For 12 crystals of space group Fm-3m that contain bromine I calculated the minimum direct gap and lattice parameter a with PBEsol, using the unnamed code, and collected the results below. Mean atomic mass is listed for reference. It follows from the formula.

```
crystal,mean atomic mass (u),minimum direct gap (eV),a (Å)
Cs2InBiBr6,106.90,0.32,11.653
Cs2LiLaBr6,89.11,3.95,11.151
Cs2YInBr6,94.90,2.61,11.687
Cs2YCuBr6,89.77,2.57,10.801
Cs2YAgBr6,94.20,3.62,11.093
Ag2SeBr6,86.02,0.81,9.888
Cs2PtBr6,104.48,1.29,10.617
Cs2GePbBr6,102.51,0.87,11.334
Cs2ZrBr6,92.94,2.74,10.796
Cs2ScInBr6,90.50,2.06,11.393
Cs2NaYBr6,85.71,4.17,11.222
Cs2SnBr6,95.99,1.27,10.807
```

Of all the crystals here, Ag2SeBr6 has the smallest lattice parameter a, 9.888 Å, and Cs2YInBr6 the largest, 11.687 Å. I don't see any clear relation between lattice parameter a and mean atomic mass in this table. For the 3 crystals that contain indium, the lattice parameter a averages 11.578 Å. The others average 10.857 Å.